The following table contains calculated values of the longitudinal speed of sound, estimated Vickers hardness and formation energy for 16 crystals that contain germanium. The calculations were carried out in GPAW with r2SCAN. The mean atomic mass is included for reference. It is obtained from the formula, not from the calculations.

\begin{tabular}{lrrrrr}
\hline
crystal & structure & mean atomic mass (u) & longitudinal speed of sound (km/s) & estimated Vickers hardness (GPa) & formation energy (eV/atom) \\
\hline
GeC & wurtzite & 42.32 & 8.4 & 25 & 0.3218 \\
GeSn & Pmma & 95.67 & 4.2 & 5 & 0.0686 \\
GeSn & wurtzite & 95.67 & 4.3 & 5 & 0.0434 \\
SiGe & wurtzite & 50.36 & 6.6 & 9 & 0.0377 \\
GeC & zinc blende & 42.32 & 8.3 & 24 & 0.3174 \\
Si7Ge & P-43m & 33.65 & 8.2 & 10 & 0.0068 \\
SiGe7 & P-43m & 67.06 & 5.5 & 9 & 0.0076 \\
Si5Ge3 & P-43m & 44.79 & 7.0 & 10 & 0.0182 \\
SiGe & P3m1 & 50.36 & 6.6 & 9 & 0.0340 \\
SiGe & Pmm2 & 50.36 & 6.6 & 9 & 0.0142 \\
GeSn & P3m1 & 95.67 & 4.1 & 5 & 0.0925 \\
SiGe & Pmma & 50.36 & 6.6 & 9 & 0.0147 \\
SiGe & zinc blende & 50.36 & 6.6 & 9 & 0.0233 \\
SiGe3 & P-4m2 & 61.49 & 5.8 & 9 & 0.0129 \\
Si5Ge & P3m1 & 35.51 & 8.0 & 10 & 0.0089 \\
SiGe & P-3m1 & 50.36 & 6.6 & 9 & 0.0254 \\
\hline
\end{tabular}

The lowest longitudinal speed of sound is obtained for GeSn (P3m1), with 4.1 km/s, and the highest for GeC (wurtzite), with 8.4 km/s. Crystals with a higher longitudinal speed of sound mostly have a lower mean atomic mass.

An exception is found in GeC (wurtzite) and Si7Ge: GeC (wurtzite) has the higher longitudinal speed of sound of the two (8.4 km/s against 8.2 km/s), yet its mean atomic mass is higher than that of Si7Ge (42.32 u against 33.65 u). Averaged over the 3 crystals that contain tin, the longitudinal speed of sound is 4.2 km/s, and averaged over the others, 7.0 km/s.